# Computed density, mean nearest-neighbour distance, maximum zone-centre phonon frequency without LO shift and minimum optical phonon frequency for a set of crystals of space group Cmmm that contain palladium

For 14 crystals of space group Cmmm that contain palladium, the density, mean nearest-neighbour distance, maximum zone-centre phonon frequency without LO shift and minimum optical phonon frequency were calculated with PET-OMat-S using UPET, and the results are collected in the following table.

| crystal | density (g/cm³) | mean nearest-neighbour distance (Å) | max. phonon at Γ, no LO shift (cm⁻¹) | min. optical phonon at Γ (cm⁻¹) |
|---|---|---|---|---|
| TiNi2PdSi8 | 4.62 | 2.3883 | 377 | -82.3 |
| CoPd3Si8 | 5.46 | 2.3937 | 343 | 29.2 |
| Fe7Pd | 8.46 | 2.4583 | 291 | -28.1 |
| Al2GaPd2Pt | 9.94 | 2.6555 | 288 | 40.7 |
| Fe9Pd2Pt | 9.73 | 2.6243 | 270 | -36.6 |
| Fe3Co2Pd | 8.74 | 2.4814 | 266 | 88.9 |
| Fe4Co3Pd | 8.67 | 2.4737 | 261 | 77.0 |
| CuPd3 | 10.93 | 2.7249 | 241 | 77.0 |
| CoNiPdPt | 13.00 | 2.5606 | 233 | 69.1 |
| In3Ni2Pd | 8.40 | 2.6869 | 229 | 64.3 |
| Ba2Pd5Pt5 | 12.51 | 2.8045 | 225 | 58.6 |
| AlIn3Pd2 | 7.56 | 2.6830 | 219 | 50.4 |
| MnPd7 | 10.95 | 2.7449 | 206 | 88.2 |
| Ag3Pd | 10.47 | 2.8787 | 178 | 72.5 |

- The maximum zone-centre phonon frequency without LO shift and the mean nearest-neighbour distance broadly move in opposite directions. Where the maximum zone-centre phonon frequency without LO shift is higher, the mean nearest-neighbour distance is usually smaller.
- The trend does not hold for every pair. For Al2GaPd2Pt the maximum zone-centre phonon frequency without LO shift is 288 cm⁻¹, higher than the 261 cm⁻¹ of Fe4Co3Pd, but the mean nearest-neighbour distance of Al2GaPd2Pt is 2.6555 Å, which is larger than the 2.4737 Å found for Fe4Co3Pd.
- At 2.8787 Å, the mean nearest-neighbour distance of Ag3Pd is largest among these crystals, and at 2.3883 Å, that of TiNi2PdSi8 is smallest.

An imaginary phonon frequency is shown in the table as a negative value. Any such value means that this form of the structure is not stable.